The table lists effective hole mass and volume per atom for 10 crystals that contain hafnium, calculated with revPBE in SIESTA. Mean atomic mass is taken from the formula alone.

```
crystal    structure  mean atomic mass (u)  hole mass (mₑ)  volume per atom (Å³)
Li2HfWO6        P4/m                 47.22            1.80                  12.0
HfGeO4          Cmmm                 52.52            1.78                  11.6
Hf3SiO8         Immm                 57.63            1.78                  11.7
HfP2S6          Fdd2                 48.09            1.75                  28.7
HfSi3O8         P2/m                 32.56            1.73                   9.3
Zr5HfN8         R-3m                 53.33            0.64                  13.8
ZrHf2N4       spinel                 72.03            0.62                  13.6
HfTiPb2O6     P4/mmm                 73.68            0.49                  13.7
Hf2SN2      P6_3/mmc                 83.41            0.43                  14.6
Sr2HfSnN4       C2/m                 66.06            0.40                  15.1
```

On the whole, effective hole mass runs against mean atomic mass: the higher the mean atomic mass, the smaller the effective hole mass, with exceptions. One exception: the mean atomic mass of HfGeO4 is higher than that of HfSi3O8, 52.52 u against 32.56 u, yet its effective hole mass, 1.78 mₑ, is larger than 1.73 mₑ.